# Electron affinity, minimum direct gap and ionisation energy of films that contain nitrogen, as calculated

The table below lists 8 films that contain nitrogen with their electron affinity, minimum direct gap and ionisation energy. All of these values come from PBE calculations run in GPAW 26.7.0. The crystal structures were relaxed beforehand with PBEsol, and these calculations start from those structures.

| crystal | crystal structure | film | electron affinity (eV) | minimum direct gap (eV) | ionisation energy (eV) |
|---|---|---|---|---|---|
| Si2CN4(100) | Aea2 | 11.0 Å | 2.703 | 3.72 | 6.39 |
| Al2PN(11-20) | R3m | 3.4 Å | 3.206 | 2.85 | 5.89 |
| AlN(10-10) | wurtzite | 10.8 Å | 2.952 | 2.79 | 5.65 |
| GaN(110) | zinc blende | 6.4 Å | 4.115 | 1.86 | 5.83 |
| AlGaB2N4(010) | Cm | 4.2 Å | 3.890 | 1.52 | 5.39 |
| NbNO(100) | I4_1md | 5.9 Å | 4.944 | 1.29 | 6.20 |
| AlGa2P2N(100) | Imm2 | 5.4 Å | 4.777 | 0.36 | 4.98 |
| BC2N(110) | P222_1 | 10.2 Å | 5.137 | 0.33 | 5.46 |

If you scan the electron affinity column, the top value belongs to BC2N(110) with 5.137 eV and the bottom value to Si2CN4(100) with 2.703 eV. Roughly speaking, the crystals with the larger electron affinity are the ones with the smaller minimum direct gap, though there are exceptions. Al2PN(11-20) and AlN(10-10) go against the trend. Al2PN(11-20) has the larger electron affinity of the two (3.206 eV versus 2.952 eV), but its minimum direct gap of 2.85 eV is larger than the 2.79 eV we get for AlN(10-10).